# Lattice parameter b and mean nearest-neighbour distance for a set of crystals of space group Pm that contain ruthenium

The table lists the lattice parameter b and mean nearest-neighbour distance of 7 crystals of space group Pm that contain ruthenium, calculated with PBE in GPAW 26.7.0.

```
crystal,b (Å),mean nearest-neighbour distance (Å)
Ni2PtRuSi4,3.20,2.36
Ni3RuSi2Ge2,3.16,2.35
NiPtRu2Ge4,3.26,2.45
Al2RhRu,4.25,2.59
Zr3CoRuWSi3,3.62,2.55
ZrRu3Si2Ge2,3.94,2.49
PtIr2RuSi4,3.25,2.43
```

Among the listed crystals, lattice parameter b is largest for Al2RhRu (4.25 Å) and smallest for Ni3RuSi2Ge2 (3.16 Å). In most cases the lattice parameter b is larger where the mean nearest-neighbour distance is larger. Compared with ZrRu3Si2Ge2, Zr3CoRuWSi3 has a larger mean nearest-neighbour distance (2.55 Å against 2.49 Å), while its lattice parameter b is smaller (3.62 Å against 3.94 Å). The 3 crystals that contain nickel have a mean lattice parameter b of 3.21 Å, against 3.77 Å for the remainder.